### Computed volume per atom and density of crystals of space group P-4m2

Here is a table of 17 crystals of space group P-4m2 with their volume per atom and density, all calculated with PET-OMat-S in UPET.

| crystal | volume per atom (Å³) | density (g/cm³) |
|---|---|---|
| Hf2SiGeO8 | 24.47 | 3.3 |
| Si2GeSn | 24.87 | 4.1 |
| Al3GaAs2N2 | 16.40 | 4.2 |
| KCuTeN2 | 19.88 | 4.3 |
| InBP2 | 18.05 | 4.3 |
| ScGaN2 | 13.23 | 4.5 |
| TaSi5Ge6 | 22.58 | 4.6 |
| AlGa7As8 | 23.79 | 4.9 |
| Cu2ICl | 23.70 | 5.1 |
| InBAs2 | 20.89 | 5.5 |
| ZnHgS2 | 23.35 | 5.9 |
| Zr2GeSnO8 | 11.46 | 6.1 |
| InBN2 | 10.20 | 6.3 |
| Mg2Co3Cu3C2 | 11.44 | 6.4 |
| NbFeCo3Cu3 | 12.09 | 8.9 |
| TaBiO4 | 12.69 | 9.9 |
| Fe2Ni3Pt3 | 13.00 | 13.9 |

In most cases, a crystal whose density is higher has a volume per atom that is smaller. Cu2ICl goes against this. Its density is higher than that of Al3GaAs2N2 (5.1 g/cm³ against 4.2 g/cm³), yet its volume per atom is larger (23.70 Å³ against 16.40 Å³). Why is Cu2ICl denser than Al3GaAs2N2 when its atoms have more room? Because its atoms are heavier on average, 72.4 u against 41.1 u. Density is mean atomic mass divided by volume per atom, and here the larger mass outweighs the larger volume. The 3 crystals that contain silicon have a mean density of 4.0 g/cm³, while the rest average 6.4 g/cm³. The series InBN2 6.3 g/cm³, InBP2 4.3 g/cm³, InBAs2 5.5 g/cm³ changes one element down a group, but the density neither rises nor falls all the way. Of all the entries, Fe2Ni3Pt3 comes out with the highest density (13.9 g/cm³) and Hf2SiGeO8 with the lowest (3.3 g/cm³).